Calculated Young's modulus and elastic constant C12 for crystals that contain gallium

Calculations with PET-MAD-S 1.6 in UPET give the Young's modulus and elastic constant C12 of 6 crystals that contain gallium. The table collects the results. The mean atomic mass is not a result of the calculations. It follows directly from the formula.

```
crystal      structure  Young's modulus (GPa)  C12 (GPa)  mean atomic mass (u)
Ga3In2AuSb6       P3m1                     50       32.8                113.86
GaInAs2          P-4m2                     81       22.9                 83.60
ScGa6InN8        P-42m                    224      140.7                 43.14
Al2Ga2SbAs3       P3m1                     93       42.2                 67.49
GaBP2             P3m1                    195       56.6                 35.62
Ga5As2P2N          R3m                    116       61.4                 57.44
```

The mean atomic mass and the Young's modulus tend to move in opposite directions. Where the mean atomic mass is higher, the Young's modulus is mostly lower. Compare ScGa6InN8 and GaBP2. The mean atomic mass of ScGa6InN8 is higher, at 43.14 u against 35.62 u. Yet its Young's modulus is higher: 224 GPa against 195 GPa.